Here are the calculated substitution energy, distance to the site's neighbours and change in volume per atom of 17 tin-doped crystals. Method: PET-OMat-S+D3(BJ), run in UPET.

```
crystal     crystal structure                                                                defect  substitution energy (eV)  mean distance to neighbours (Å)  change in volume (%)
Sb2TeSeS                  R3m                                            Sn-doped, cell of 35 atoms                     -0.44                            2.770                 -0.75
LuAl2BiO6                  R3                                            Sn-doped, cell of 40 atoms                      0.50                            2.296                 -0.33
SrHfSb2Te2               P4mm                                            Sn-doped, cell of 24 atoms                      0.21                            3.011                 -0.12
GaInO3                    R32                                            Sn-doped, cell of 40 atoms                      0.22                            2.114                 -0.03
CaLiSb                 P4/nmm     Sn-doped, +1% biaxial strain in the (001) plane, cell of 24 atoms                      1.33                            3.024                  0.04
YPtSb            half-Heusler                                            Sn-doped, cell of 24 atoms                      0.34                            2.824                  0.07
In2TeSe                P6_3mc                                            Sn-doped, cell of 32 atoms                      0.75                            2.756                  0.32
GaIn3Se3S                P3m1  Sn-doped, −1.6% biaxial strain in the (0001) plane, cell of 32 atoms                      0.84                            2.697                  0.50
ZrSe2               CdI2 type                                            Sn-doped, cell of 27 atoms                      3.44                            2.740                  0.92
Al2CS                    P3m1                                            Sn-doped, cell of 36 atoms                      2.75                            2.101                  1.37
Ga4TeSeS2                P3m1                                            Sn-doped, cell of 32 atoms                      1.01                            2.572                  1.78
GaInS2                    R3m                                            Sn-doped, cell of 28 atoms                      0.84                            2.608                  1.80
ScAlSe3                  P3m1                                            Sn-doped, cell of 35 atoms                      1.70                            2.703                  1.92
Al3GaB2N6                  Cm                                            Sn-doped, cell of 36 atoms                      4.63                            2.019                  2.27
LaAlO3                   R-3c                                            Sn-doped, cell of 40 atoms                      5.43                            2.033                  3.27
ZnS               zinc blende                                            Sn-doped, cell of 32 atoms                      2.04                            2.704                  3.46
CaAl2O4                P2_1/m                                            Sn-doped, cell of 28 atoms                      6.11                            2.165                  5.35
```

Where the substitution energy is higher, the change in volume per atom is usually larger too. Sn-doped ZrSe2 and Sn-doped GaInS2 break the trend. With 3.44 eV, the substitution energy of Sn-doped ZrSe2 is higher than the 0.84 eV of Sn-doped GaInS2. The change in volume per atom of Sn-doped ZrSe2 is smaller, though: 0.92 % against 1.80 %. Sn-doped CaLiSb and Sn-doped GaIn3Se3S are also an exception. Sn-doped CaLiSb has the higher substitution energy (1.33 eV against 0.84 eV), but its change in volume per atom is smaller: 0.04 % against 0.50 %. The highest substitution energy is found for Sn-doped CaAl2O4 (6.11 eV), the lowest substitution energy for Sn-doped Sb2TeSeS (-0.44 eV). Crystals that contain aluminium (6 of them) average 3.52 eV in substitution energy, the rest 0.96 eV. The defects are neutral. Their energies are for atoms exchanged with the pure elements.